### Films that contain aluminium, surface energy and work function from calculation

Listed are 11 films that contain aluminium with their surface energy and work function, as calculated with PBEsol in GPAW.

```
crystal          crystal structure    film  surface energy (J/m²)  work function (eV)
Al3Cu2(001)                   Immm  13.9 Å                   1.00                 4.2
ScAl3(111)              Cu3Au type   9.4 Å                   1.40                 4.3
Al2CoCu3(11-20)               R-3m   5.8 Å                   1.36                 4.5
Al2CoAg(110)                P4/mmm   4.0 Å                   1.69                 4.6
AlAu2Sn(11-20)               P-6m2   6.1 Å                   0.90                 4.5
Al12Mo(001)                   Im-3   7.5 Å                   1.29                 4.1
Al2Cu(10-10)             CdI2 type   7.4 Å                   1.17                 4.1
Ti2AlN(11-20)             P6_3/mmc   7.4 Å                   2.50                 3.4
Al4Pt(110)                    I4/m   4.4 Å                   1.32                 4.5
Al6CuRu2(100)                 C2/m   8.4 Å                   1.71                 3.9
TaMn2Al(110)               Heusler   8.4 Å                   2.73                 4.7
```

The work function of these crystals shows no clear dependence on their surface energy.